## Calculated band gap and extinction coefficient at 589 nm for crystals of four elements

The following table gives the band gap and extinction coefficient at 589 nm for 10 crystals of four elements. These values come from r2SCAN calculations carried out in VASP 6.6.1. Structural relaxation had been carried out with PBEsol before the present calculations. The column of mean atomic mass is determined by the formula, not by the calculations.

```
crystal	band gap (eV)	extinction coefficient at 589 nm	mean atomic mass (u)
Cu2HgSnTe4 (I-4)	0.000	1.45	120
Cu2HgSnSe4 (I-4)	0.000	1.22	95
Cu2HgSnS4 (I-4)	0.000	0.90	72
ZrZnCu2Se4 (I-42m)	1.024	0.79	75
ZrZnAg2Se4 (I-42m)	1.234	0.16	86
Lu2NbVO8 (C2)	2.979	0.00	52
KNa3H4S4 (P1)	3.547	0.00	20
LaLu4Y3O12 (Pm)	4.988	0.00	65
K3NaH4S4 (P1)	3.476	0.00	23
LaLu2YO6 (Pmn2_1)	4.999	0.00	67
```

Along the series Cu2HgSnS4 0.90, Cu2HgSnSe4 1.22, Cu2HgSnTe4 1.45, each step down the group raises the extinction coefficient at 589 nm. A higher extinction coefficient at 589 nm is, in most cases, accompanied by a smaller band gap. For the 4 crystals that contain copper, the mean extinction coefficient at 589 nm is 1.09. The remaining crystals average 0.03.